## Volumes per atom of crystals that contain iodine

For 20 crystals that contain iodine, volumes per atom were calculated with PET-OMAD-S using UPET and are tabulated below. Unlike the other columns, the mean atomic mass is taken from the formula.

| crystal | structure | volume per atom (Å³) | mean atomic mass (u) |
|---|---|---|---|
| Li2IBr | P4/mmm | 22.96 | 55.17 |
| Cd2P3I | C2/c | 23.31 | 74.11 |
| Na5ICl4 | P4/mmm | 25.11 | 38.36 |
| Na4ICl3 | Pm-3m | 25.29 | 40.65 |
| BiSeI | Pnma | 31.98 | 138.28 |
| Cs3Rb3IBr2Cl3 | Cmm2 | 34.98 | 87.35 |
| K3I2Br | P4/mmm | 35.36 | 75.17 |
| K10IN3 | P-6m2 | 35.99 | 39.99 |
| La3CI5 | P-1 | 36.21 | 118.14 |
| CsSnICl2 | P4/mmm | 37.42 | 89.88 |
| KI | CsCl type | 37.75 | 83.00 |
| KNaI2 | P4/mmm | 38.37 | 78.97 |
| Cs2InAuI6 | P4/mmm | 39.59 | 133.90 |
| Cs4IBr3 | Im-3m | 40.17 | 112.28 |
| Cs2LiSbI6 | Fm-3m | 40.94 | 115.59 |
| CsSnI2Cl | P4/mmm | 41.38 | 108.17 |
| Rb2IBr | P4/mmm | 44.65 | 94.44 |
| TlSbI4 | Cmmm | 44.73 | 138.96 |
| K2InBiI6 | Fm-3m | 46.40 | 116.34 |
| RbPbI3 | cubic perovskite | 48.49 | 134.67 |

RbPbI3 has the largest volume per atom (48.49 Å³), Li2IBr the smallest volume per atom (22.96 Å³). On the whole, the volume per atom is larger where the mean atomic mass is higher. The trend does not hold for BiSeI and Rb2IBr. BiSeI has the higher mean atomic mass, 138.28 u against 94.44 u, but its volume per atom is smaller, 31.98 Å³ against 44.65 Å³. The tendency fails for La3CI5 and CsSnI2Cl too: although the mean atomic mass of La3CI5 (118.14 u) is higher than that of CsSnI2Cl (108.17 u), its volume per atom (36.21 Å³) is smaller than that of CsSnI2Cl (41.38 Å³). The mean atomic mass hardly separates Cd2P3I (74.11 u) from K3I2Br (75.17 u), while the volume per atom does, at 23.31 Å³ and 35.36 Å³. Mean volume per atom: 29.59 Å³ for the 3 crystals that contain sodium, 37.78 Å³ for the rest.